# Films with (10-11) faces: surface energy and mean nearest-neighbour distance

The 17 films with (10-11) faces in the table below are compared by their surface energy and mean nearest-neighbour distance, which were computed with SevenNet 0.13.0 at the SevenNet-0 level.

```
crystal          crystal structure    film  surface energy (J/m²)  mean nearest-neighbour distance (Å)
Bi(10-11)                     R-3m   7.4 Å                   0.17                                3.065
CaZn2Sb2(10-11)              P-3m1  10.4 Å                   0.28                                2.771
IrTe2(10-11)             CdI2 type   8.6 Å                   0.35                                2.632
CaMg2Sb2(10-11)              P-3m1  14.2 Å                   0.54                                2.907
Al4Cd(10-11)                  R-3m   5.0 Å                   0.58                                2.791
LaCu2(10-11)                P6/mmm  10.5 Å                   0.69                                2.636
CaSi2(10-11)                  R-3m   9.7 Å                   0.72                                2.621
Al3Cu2(10-11)                P-3m1   8.8 Å                   0.81                                2.471
La2O3(10-11)                 P-3m1  11.8 Å                   0.88                                2.301
CaSnO3(10-11)                  R-3   4.5 Å                   0.89                                2.133
AlCu4(10-11)                  R-3m   4.5 Å                   1.35                                2.471
Sc2O3(10-11)                 P-3m1  10.3 Å                   1.45                                2.002
TaN(10-11)                   P-62m   9.7 Å                   1.55                                2.056
Rh(10-11)                      hcp   6.2 Å                   1.79                                2.597
Al2O3(10-11)                  R-3c   4.0 Å                   1.81                                1.741
ZrB2(10-11)                 P6/mmm   6.5 Å                   2.34                                2.007
Ta6Nb(10-11)                   R-3   8.2 Å                   2.62                                2.753
```

There is a tendency in the table for a higher surface energy to go together with a smaller mean nearest-neighbour distance, even if not every crystal fits it. Not all crystals fit this pattern, as the case of Ta6Nb(10-11) and La2O3(10-11) shows: the surface energy of Ta6Nb(10-11) is higher (2.62 J/m² against 0.88 J/m²), while its mean nearest-neighbour distance is larger (2.753 Å against 2.301 Å). The same kind of deviation also appears for Rh(10-11) and CaSnO3(10-11). Although Rh(10-11) has the higher surface energy, with 1.79 J/m² compared to 0.89 J/m² for CaSnO3(10-11), its mean nearest-neighbour distance is larger, at 2.597 Å against 2.133 Å. With a surface energy of 1.79 J/m², Rh(10-11) is very close to Al2O3(10-11) at 1.81 J/m², yet the mean nearest-neighbour distance of Rh(10-11) is 2.597 Å compared with 1.741 Å for Al2O3(10-11).